Calculations with GPAW 26.7.0 at the r2SCAN level have now been completed for 19 crystals that contain cadmium, and the table gives their minimum direct gap and mean nearest-neighbour distance.

| crystal | structure | minimum direct gap (eV) | mean nearest-neighbour distance (Å) |
|---|---|---|---|
| V2CdO6 | Fm-3m | 0.276 | 1.938 |
| CdAl2O4 | spinel | 3.364 | 1.968 |
| Zn3CdO4 | I-42m | 0.693 | 1.997 |
| MgZnCd2O4 | Pm | 0.931 | 2.023 |
| CdGeAsN | P3m1 | 0.324 | 2.088 |
| Mg6ZnCdO8 | P2/m | 3.471 | 2.113 |
| In2CdGeP4 | I-42m | 1.117 | 2.423 |
| ZnCdSeS | Pmm2 | 1.457 | 2.431 |
| MgCdS2 | P3m1 | 2.475 | 2.477 |
| ZnCd2SeS2 | P3m1 | 1.119 | 2.480 |
| ZnCdSe2 | P6_3mc | 1.205 | 2.502 |
| CdPbS2 | P-4m2 | 1.652 | 2.634 |
| CdSe | P3_221 | 0.970 | 2.641 |
| Zn2CdTe3 | P3m1 | 1.377 | 2.668 |
| Tl2CdCl4 | I4/mmm | 3.528 | 2.725 |
| ZnCdHg2Te4 | Pmm2 | 0.439 | 2.740 |
| Cd2SeS | R-3m | 0.335 | 2.766 |
| LiCdCl3 | cubic perovskite | 3.486 | 2.790 |
| HgCdTe2 | Pmc2_1 | 0.406 | 2.835 |

For mean nearest-neighbour distance, the range runs from 1.938 Å for V2CdO6 up to 2.835 Å for HgCdTe2. As far as this table goes, knowing the mean nearest-neighbour distance says little about the minimum direct gap. Similar mean nearest-neighbour distances do not mean similar minimum direct gaps, as CdAl2O4 and Zn3CdO4 show with 1.968 Å and 1.997 Å against 3.364 eV and 0.693 eV.